Each row below is one of 16 crystals of three elements, with its elastic constant C12, shear modulus and formation energy as calculated by UPET 0.3.1 using PET-OMAD-S.

| crystal | structure | C12 (GPa) | shear modulus (GPa) | formation energy (eV/atom) |
|---|---|---|---|---|
| NbWMo2 | Heusler | 162 | 90.8 | -0.0909 |
| Hf3Si3N8 | R-3m | 145 | 145.5 | -1.2097 |
| NaAgCl2 | P3m1 | 26 | 12.1 | -1.1187 |
| Al3Ga2As5 | R3m | 42 | 36.7 | -0.3821 |
| NaAlSi | P4/nmm | 35 | 21.6 | -0.0885 |
| AlCuAg2 | P4/mmm | 109 | 35.8 | -0.0652 |
| Zn2SeS | R3m | 48 | 30.6 | -0.7399 |
| ZrPdSn | half-Heusler | 94 | 50.8 | -0.8338 |
| InGeB | P6_3/mmc | 83 | 20.5 | 0.4243 |
| CdCN2 | R-3m | 58 | 21.6 | 0.0347 |
| ZnCd2Te3 | I-4m2 | 23 | 16.7 | -0.3788 |
| CdZnS2 | R3m | 47 | 23.8 | -0.7013 |
| Zr3WN4 | P-6m2 | 161 | 139.7 | -1.4981 |
| Hg2AsI | R3m | 35 | 6.6 | -0.1104 |
| Al2CdTe4 | I-4 | 18 | 17.9 | -0.4027 |
| AlGaS3 | R3c | 73 | 41.4 | -0.8294 |

- There is a general trend in the table for the elastic constant C12 to be higher where the shear modulus is higher.
- The trend does not hold for Al3Ga2As5 and InGeB. Al3Ga2As5 has a higher shear modulus than InGeB (36.7 GPa and 20.5 GPa). Its elastic constant C12 of 42 GPa is still lower than the 83 GPa of InGeB.
- Among the crystals in the table, Hf3Si3N8 has the highest shear modulus at 145.5 GPa, and Hg2AsI has the lowest at 6.6 GPa.